This entry collects 18 crystals that contain tantalum. For each one, the longitudinal speed of sound, minimum optical phonon frequency and Poisson's ratio were calculated with PET-OMAD-S, and the runs were done in UPET.

```
crystal	longitudinal speed of sound (km/s)	min. optical phonon at Γ (cm⁻¹)	Poisson's ratio
Li2TaVSe6 (R3)	3.3	45.74	0.34
ZrTaW (Imma)	4.1	95.71	0.38
TaWGe2 (R-3m)	4.2	-58.38	0.41
Ti2TaW3 (P3m1)	4.4	112.68	0.37
TiTaAlW (F-43m)	4.4	128.31	0.38
TaNbAs2 (R-3m)	4.6	-156.41	0.39
Ti2TaPd3Ge3 (Amm2)	5.1	87.19	0.34
ZrTaSi (Fmmm)	5.3	104.64	0.25
TaNbV2O10 (P4)	5.6	29.30	0.27
HfTaN2 (P-3m1)	5.8	110.52	0.27
TaCo3 (Cu3Au type)	5.9	181.17	0.25
Ba2YTaO6 (Fm-3m)	5.9	-88.75	0.27
HfTaC2 (P4/nmm)	6.0	102.01	0.24
HfTa2Si6 (C222)	6.0	102.60	0.21
HfTaMoC3 (Imm2)	6.1	74.58	0.30
Ta2Nb2VN5 (C2/m)	6.5	-151.24	0.33
TaNb5C6 (P-6m2)	6.9	54.46	0.31
Ta2Al3C4 (P6_3/mmc)	7.0	51.42	0.22
```

- There is a general tendency for a higher Poisson's ratio to go with a lower longitudinal speed of sound. Do not expect it to hold for every pair.
- The trend does not hold for Ta2Nb2VN5 compared with ZrTaSi. Although Ta2Nb2VN5 has the higher Poisson's ratio, 0.33 against 0.25, its longitudinal speed of sound of 6.5 km/s is higher than the 5.3 km/s of ZrTaSi.
- Likewise, TaNb5C6 has a higher Poisson's ratio than TaCo3 (0.31 and 0.25), while its longitudinal speed of sound of 6.9 km/s is higher than the 5.9 km/s found for TaCo3.

Negative values in this phonon table are how imaginary frequencies are listed. If one appears, the crystal is not stable in the structure given here.